Change in volume per atom, distance to the site's neighbours and density of states near the Fermi level of point defects in crystals that contain platinum

Here we compare change in volume per atom, distance to the site's neighbours and density of states near the Fermi level for 10 point defects in crystals that contain platinum. The values come from calculations with PBEsol, run in Quantum ESPRESSO 7.5.

| crystal | crystal structure | defect | change in volume (%) | mean distance to neighbours (Å) | DOS within 0.4 eV of the Fermi level (states/eV per atom) |
|---|---|---|---|---|---|
| PtRhRu2 | Pmm2 | 25% Au | 3.21 | 2.7336 | 1.393 |
| Pt3Ru5 | C2 | 16.7% Au | 0.84 | 2.7484 | 1.040 |
| VPt3 | Cu3Au type | 25% Ti | 0.68 | 2.7430 | 0.969 |
| LiPt7 | Fm-3m | Cu-doped, cell of 32 atoms | -0.59 | 2.7098 | 0.944 |
| Cu5Pt | P-3m1 | 20% Fe | -1.93 | 2.5276 | 0.821 |
| Cu6PtIr3 | P-6m2 | 25% Pb | 1.57 | 2.7725 | 0.771 |
| Pt2WMo | Pmm2 | 6.25% Au | 0.38 | 2.7912 | 0.659 |
| ZnAu5Pt6 | P-6m2 | 6.67% Ag | -0.12 | 2.8238 | 0.525 |
| CaPtSi3 | I4mm | Sc-doped, cell of 25 atoms | -1.13 | 3.2085 | 0.296 |
| PtTeSe | P2_1/m | 25% P | -4.71 | 2.4169 | 0.277 |

Look at density of states near the Fermi level and change in volume per atom side by side. A higher density of states near the Fermi level usually comes with a larger change in volume per atom. Cu5Pt with 20% Fe goes against this. Its density of states near the Fermi level is higher than that of ZnAu5Pt6 with 6.67% Ag, 0.821 states/eV per atom against 0.525 states/eV per atom. Yet its change in volume per atom is smaller: -1.93 % against -0.12 %. At the top of the range is PtRhRu2 with 25% Au, with the largest change in volume per atom: 3.21 %. At the bottom is PtTeSe with 25% P, with -4.71 %.